Let's start with the table. It has 7 crystals of two elements, and the entropy at 298 K and basal-plane Drude plasma energy for each come from calculations with PBE in VASP 6.6.1.

```
crystal           entropy at 298 K (J/(K·mol of atoms))  basal-plane Drude plasma energy (eV)
ZrH2 (I4/mmm)                                     11.59                                  3.52
HfH2 (I4/mmm)                                     13.91                                  3.91
AlIr (CsCl type)                                  27.92                                  4.31
AlNi (CsCl type)                                  26.75                                  7.19
PtIr (P4/mmm)                                     39.72                                  8.13
MgAg (CsCl type)                                  39.26                                  8.46
SnAs (rock salt)                                  44.21                                  8.52
```

For entropy at 298 K, the two ends are SnAs at 44.21 J/(K·mol of atoms) and ZrH2 at 11.59 J/(K·mol of atoms). There's a tendency here. Where the basal-plane Drude plasma energy is higher, the entropy at 298 K is usually higher as well. Against the trend, AlNi has a higher basal-plane Drude plasma energy than AlIr, 7.19 eV against 4.31 eV, and an entropy at 298 K that is lower, 26.75 J/(K·mol of atoms) against 27.92 J/(K·mol of atoms).